The table below gives the work function and density of states near the Fermi level of 7 sheets that contain tellurium, calculated with r2SCAN in VASP. The crystal structures were relaxed beforehand with a different method, PBE+D3(BJ).

```
crystal              form  work function (eV)  DOS within 0.2 eV of the Fermi level (states/eV per atom)
ZrHfVTe6     single layer                 5.2                                                       0.34
HfVTe4       single layer                 5.1                                                       0.39
TaWTe4           2 layers                 5.0                                                       0.47
Hf2TiTe3Se3  single layer                 5.0                                                       0.20
ZrTeSe       single layer                 4.9                                                       0.19
ZrHf2Te3Se3  single layer                 4.9                                                       0.11
NiTe             3 layers                 4.7                                                       0.67
```

The largest work function in the table belongs to ZrHfVTe6, at 5.2 eV, and the smallest to NiTe, at 4.7 eV. Sorting the table by work function does not put the density of states near the Fermi level in any recognisable order. Averaged over the 4 crystals that contain hafnium, the work function is 5.0 eV, compared with 4.9 eV for the remaining ones.